We calculated the distance to the site's neighbours, substitution energy and change in volume per atom of 6 niobium-doped crystals that contain cobalt. The method was r2SCAN, and the runs were done in the unnamed plane-wave code.

\begin{tabular}{lrrrrr}
\hline
crystal & crystal structure & defect & mean distance to neighbours (Å) & substitution energy (eV) & change in volume (\%) \\
\hline
Ti4Co4SbAs3 & P-43m & Nb-doped, cell of 24 atoms & 2.46 & 1.5 & 0.77 \\
TaCo3 & Cu3Au type & Nb-doped, cell of 32 atoms & 2.55 & 0.3 & 0.02 \\
Co3W & P6\_3/mmc & Nb-doped, cell of 24 atoms & 2.56 & -0.6 & 0.21 \\
CoSi & P2\_13 & Nb-doped, cell of 32 atoms & 2.62 & 2.7 & 4.05 \\
V3Co & Pm-3n & Nb-doped, cell of 32 atoms & 2.73 & 0.5 & 1.37 \\
TiCoSi & P-62m & Nb-doped, cell of 27 atoms & 2.82 & 0.5 & 0.44 \\
\hline
\end{tabular}

Put the substitution energy next to the change in volume per atom. Where the substitution energy is higher, the change in volume per atom is mostly larger as well. Nb-doped Ti4Co4SbAs3 and Nb-doped V3Co break the pattern. The substitution energy of Nb-doped Ti4Co4SbAs3 is higher: 1.5 eV against 0.5 eV. But its change in volume per atom is smaller: 0.77 % against 1.37 %. In the table, Nb-doped CoSi has the highest substitution energy. That value is 2.7 eV. At the other end sits Nb-doped Co3W, with −0.6 eV.

We treat the defects as neutral. Each energy assumes the atoms come from or go to the pure elements.